We run r2SCAN+rVV10 calculations in the unnamed plane-wave code on 12 crystals that contain oxygen and collect their bulk modulus and formation energy in the table below. We work out the mean atomic mass from the formula, so it isn't a result of the calculations.

```
crystal                    bulk modulus (GPa)  formation energy (eV/atom)  mean atomic mass (u)
CO2 (P4_2/mnm)                           10.9                       -1.40                    15
CO2 (Cmce)                               11.6                       -1.40                    15
Yb3SnO (Pm-3m)                           73.2                       -1.84                   131
Mg3SnO (Pm-3m)                           79.8                       -1.17                    42
CdSO4 (Pmn2_1)                           80.0                       -1.60                    35
MgZnCd2O4 (Amm2)                        114.0                       -1.69                    47
Mg3ZnO4 (P4/mmm)                        176.3                       -2.67                    25
InBO3 (R-3c)                            179.4                       -2.34                    35
W2MoO9 (Cmmm)                           189.4                       -2.17                    51
ScAlO3 (R3c)                            197.7                       -3.60                    24
AlInO3 (cubic perovskite)               210.3                       -2.16                    38
Al2O3 (R-3c)                            259.5                       -3.37                    20
```

The bulk modulus runs from 10.9 GPa for CO2 (P4_2/mnm) up to 259.5 GPa for Al2O3. Bulk modulus and formation energy tend to pull in opposite directions here: a higher bulk modulus usually comes with a lower formation energy. AlInO3 breaks this: its bulk modulus is 210.3 GPa against 176.3 GPa for Mg3ZnO4, so it has the higher bulk modulus, yet its formation energy of -2.16 eV/atom is higher than the -2.67 eV/atom of Mg3ZnO4. The same thing happens with CdSO4 and Yb3SnO. Going from Yb3SnO to CdSO4, the bulk modulus rises from 73.2 GPa to 80.0 GPa, and still the formation energy of CdSO4, at -1.60 eV/atom, is higher than the -1.84 eV/atom of Yb3SnO. Group the 3 crystals that contain aluminium together, and their mean bulk modulus comes to 222.5 GPa. The rest come to 101.6 GPa.